### Calculated volume per atom, formation energy and maximum zone-centre phonon frequency without LO shift of crystals that contain vanadium

In this exercise we work with 7 crystals that contain vanadium, whose volume per atom, formation energy and maximum zone-centre phonon frequency without LO shift were computed at the PET-OMat-S level in UPET 0.3.1.

| crystal | volume per atom (Å³) | formation energy (eV/atom) | max. phonon at Γ, no LO shift (cm⁻¹) |
|---|---|---|---|
| VAlC2 (P6_3mc) | 11.819 | 0.1179 | 859 |
| ScTaV4 (F-43m) | 15.792 | 0.1104 | 275 |
| Hf7V (P-6m2) | 21.493 | 0.0976 | 221 |
| VCrAs2 (P-3m1) | 15.832 | -0.2780 | 280 |
| TiVC2 (P4/mmm) | 9.551 | -0.6752 | 672 |
| TaVP2 (Imm2) | 14.690 | -0.8323 | 384 |
| VB (Cmcm) | 9.114 | -0.8399 | 777 |

Reading down the column, VAlC2 has the highest maximum zone-centre phonon frequency without LO shift, 859 cm⁻¹, and Hf7V the lowest, 221 cm⁻¹. Next, set maximum zone-centre phonon frequency without LO shift against volume per atom. On the whole, the crystals with a higher maximum zone-centre phonon frequency without LO shift are those with a smaller volume per atom. VAlC2 runs against this trend. Its maximum zone-centre phonon frequency without LO shift is higher than that of TiVC2 (859 cm⁻¹ against 672 cm⁻¹), yet its volume per atom is larger (11.819 Å³ against 9.551 Å³).